### Crystals that contain rhodium, with calculated minimum optical phonon frequency and basal-plane product of resistivity and mean free path

For 6 crystals that contain rhodium, the minimum optical phonon frequency and basal-plane product of resistivity and mean free path given here were computed at the PBE level using VASP 6.6.1.

| crystal | structure | min. optical phonon at Γ (cm⁻¹) | basal-plane product of resistivity and mean free path (×10⁻¹⁶ Ω m²) |
|---|---|---|---|
| Co2RhW | P4/mmm | 104.0 | 15.1 |
| RhTe2 | CdI2 type | 110.5 | 11.0 |
| TaCo2Rh | P4/mmm | 131.6 | 10.2 |
| RhBi | NiAs type | 95.7 | 8.5 |
| Al2PtRh | P4/mmm | 95.7 | 7.6 |
| NiRhRu2 | P3m1 | 112.1 | 5.4 |

The largest basal-plane product of resistivity and mean free path in the table belongs to Co2RhW (15.1 ×10⁻¹⁶ Ω m²), and the smallest to NiRhRu2 (5.4 ×10⁻¹⁶ Ω m²). Within this table, knowing the basal-plane product of resistivity and mean free path of a crystal gives little indication of its minimum optical phonon frequency.